Below are densities of states near the Fermi level of 7 crystals that contain tin. None of the values is measured. They were computed in SIESTA 5.4.2 with WC. These calculations start from structures relaxed with r2SCAN. Mean atomic mass comes from the chemical formula, not from the calculations.

| crystal | structure | mean atomic mass (u) | DOS within 0.2 eV of the Fermi level (states/eV per atom) |
|---|---|---|---|
| Ge3Sn | P3m1 | 84.1 | 0.070 |
| Nb3Sn | Pm-3n | 99.4 | 1.544 |
| CdHg2SnTe4 | Pmmm | 142.8 | 0.348 |
| Pd3Pt2Ge2Sn3 | P3m1 | 121.1 | 0.480 |
| CdHg2SnSe4 | Pmmm | 118.5 | 0.200 |
| CuAgAu2Sn2 | Immm | 133.8 | 0.335 |
| GeSn2Pb3 | P3m1 | 155.3 | 0.193 |

The density of states near the Fermi level and the mean atomic mass show no clear relation in this table. The density of states near the Fermi level spans from 0.070 states/eV per atom for Ge3Sn to 1.544 states/eV per atom for Nb3Sn.